The minimum direct gaps of crystals that contain boron

Calculations with optB86b-vdW in VASP give the minimum direct gaps of the 14 crystals that contain boron listed in the table below. A word on the structures: they were relaxed with rev-vdW-DF2 before the calculations reported here. One column stands apart: the mean atomic mass is fixed by the formula and is not a result of the calculations.

```
crystal,minimum direct gap (eV),mean atomic mass (u)
AlBAs2 (Pmm2),0.8,46.91
AlBN2 (Pmm2),2.8,16.45
GaB3As2N2 (Pmm2),1.0,35.00
AlBP2 (Pmm2),0.9,24.93
BN (R3m),4.7,12.41
B6AsN5 (R32),1.7,17.48
AlB3As2N2 (Pmm2),1.0,29.66
BSbN2 (P-3m1),2.2,40.15
B6SbN5 (R32),1.0,21.39
AlBN2 (P-3m1),2.0,16.45
AlB2P3 (Cmcm),0.8,23.59
B6PN5 (R32),2.0,13.82
AlB2N3 (Cm),3.0,15.10
InB7N8 (Cmm2),2.7,18.91
```

On the whole, the mean atomic mass is lower where the minimum direct gap is larger. This is a tendency, not a strict law. BSbN2 is an exception: its minimum direct gap is larger than that of B6SbN5 (2.2 eV against 1.0 eV), yet its mean atomic mass is higher, 40.15 u against 21.39 u. Averaged over the 11 crystals that contain nitrogen, the minimum direct gap comes to 2.2 eV, compared with 0.8 eV for the rest. Along the series B6PN5 2.0 eV, B6AsN5 1.7 eV, B6SbN5 1.0 eV, in which a single element moves down its group, the minimum direct gap goes down with every step.